Maximum gap near the Fermi level and maximum atomic spin moment of point defects in crystals that contain fluorine

VASP 6.6.1 calculations with r2SCAN gave the maximum gap near the Fermi level and maximum atomic spin moment of the 9 point defects in crystals that contain fluorine tabulated below. Geometries come from a prior relaxation with PBE.

```
crystal,crystal structure,defect,max. gap near the Fermi level (eV),max. spin moment of an atom (μB)
K2NiF4,I4/mmm,"Cr-doped, cell of 28 atoms",1.66,3.237
LiF,rock salt,"F vacancy, cell of 31 atoms",6.17,0.010
BaF2,fluorite,25% Cs,6.86,0.109
AsH4F,P6_3mc,"Se-doped, cell of 36 atoms",4.24,0.535
Mg3ZnF8,Pmmm,"Mg vacancy (site 3 of 3), cell of 35 atoms",6.16,0.370
LiHF2,R-3m,"S-doped, cell of 32 atoms",5.13,0.551
AgHF2,R-3m,"F interstitial, cell of 53 atoms",2.11,0.098
MgMn3F8,Immm,"F vacancy (site 3 of 3), cell of 23 atoms",1.40,4.697
CaCuF4,I4/mcm,"Ca-on-Cu antisite, cell of 24 atoms",2.93,0.762
```

Crystals with a larger maximum atomic spin moment mostly have a smaller maximum gap near the Fermi level. The tendency fails for S-doped LiHF2 compared with the F interstitial in AgHF2: maximum atomic spin moment 0.551 μB against 0.098 μB, yet maximum gap near the Fermi level 5.13 eV against 2.11 eV, so its maximum gap near the Fermi level is larger despite its larger maximum atomic spin moment. The largest maximum gap near the Fermi level belongs to BaF2 with 25% Cs (6.86 eV), the smallest maximum gap near the Fermi level to the F vacancy in MgMn3F8 (1.40 eV).